The distance to the site's neighbours, change in volume per atom and density of states near the Fermi level of point defects in crystals that contain hafnium from calculation

Listed in the table are the distance to the site's neighbours, change in volume per atom and density of states near the Fermi level of 7 point defects in crystals that contain hafnium, computed with PBE+D3(BJ) using the VASP code.

| crystal | crystal structure | defect | mean distance to neighbours (Å) | change in volume (%) | DOS within 0.4 eV of the Fermi level (states/eV per atom) |
|---|---|---|---|---|---|
| HfTi4Se5S5 | P3m1 | 6.67% As | 2.527 | -0.220 | 0.31 |
| Hf3ReS8 | P-6m2 | In-doped, cell of 36 atoms | 2.636 | -0.278 | 0.37 |
| HfTe2 | CdI2 type | Cl-doped, cell of 27 atoms | 2.677 | -0.319 | 0.30 |
| Hf4Te3Se3S2 | P3m1 | Sb-doped, cell of 36 atoms | 2.835 | -0.322 | 0.27 |
| HfMoS4 | P-6m2 | 6.25% Bi | 2.889 | 1.586 | 0.34 |
| Hf4TiSe10 | C2/m | 25% Bi | 2.892 | 3.228 | 0.23 |
| Hf2P3I3 | Pm | 16.7% Se | 2.918 | -3.323 | 0.23 |

A larger distance to the site's neighbours and a lower density of states near the Fermi level tend to go together in these crystals, even if not every crystal fits the pattern. Look at HfMoS4 with 6.25% Bi and Cl-doped HfTe2 to see that the rule is not strict: HfMoS4 with 6.25% Bi has a larger distance to the site's neighbours (2.889 Å against 2.677 Å), but a higher density of states near the Fermi level (0.34 states/eV per atom against 0.30 states/eV per atom). HfMoS4 with 6.25% Bi and Hf4TiSe10 with 25% Bi have nearly the same distance to the site's neighbours, 2.889 Å and 2.892 Å, but clearly different values of density of states near the Fermi level: 0.34 states/eV per atom and 0.23 states/eV per atom. Of all the crystals in the table, Hf2P3I3 with 16.7% Se has the largest distance to the site's neighbours, at 2.918 Å, and HfTi4Se5S5 with 6.67% As the smallest distance to the site's neighbours, at 2.527 Å.